The maximum gap near the Fermi level and outward shift of the neighbours given here for 6 point defects in crystals that contain gallium are computed values. They come from r2SCAN calculations carried out with VASP 6.6.1.

| crystal | crystal structure | defect | max. gap near the Fermi level (eV) | mean outward shift of neighbours (Å) |
|---|---|---|---|---|
| Al2GaSb3 | P3m1 | Al vacancy (site 3 of 4), cell of 35 atoms | 0.22 | -0.27 |
| GaInO3 | R32 | Ga-on-In antisite, cell of 40 atoms | 2.25 | -0.12 |
| Al5GaAs3P3 | P3m1 | P-on-As antisite (site 2 of 3), cell of 48 atoms | 1.60 | -0.06 |
| GaAlN2 | R3m | Ga-on-Al antisite, cell of 28 atoms | 3.11 | 0.05 |
| Al2GaInSb4 | I-42m | In-on-Al antisite, cell of 32 atoms | 0.87 | 0.12 |
| Sc5GaN6 | C2/m | Sc vacancy (site 3 of 3), cell of 35 atoms | 1.19 | 0.14 |

Within this set, the maximum gap near the Fermi level does not follow the outward shift of the neighbours in any evident way.